Crystals that contain cadmium and their formation energy, Young's modulus and elastic constant C11

I ran rVV10 calculations in the unnamed code for 8 crystals that contain cadmium. The table gives their formation energy, Young's modulus and elastic constant C11.

```
crystal    structure  formation energy (eV/atom)  Young's modulus (GPa)  C11 (GPa)
La2MnCdO6        R-3                     −2.6805                     98        222
ZnCdC2N4        R-3m                     −0.0301                     60        110
Al2Cd2Se5      P-3m1                     −0.6591                     46         79
CdPSe3           R-3                     −0.2815                     40         77
CdGe2Cl6       P-3m1                     −1.0974                     27         50
CdGe2Br6       P-3m1                     −0.9637                     25         45
CdI2            R-3m                     −0.9128                     23         42
CdGe2I6        P-3m1                     −0.7849                     24         40
```

There is no clear link between Young's modulus and formation energy among these crystals. The formation energy ranges from −2.6805 eV/atom for La2MnCdO6 to −0.0301 eV/atom for ZnCdC2N4.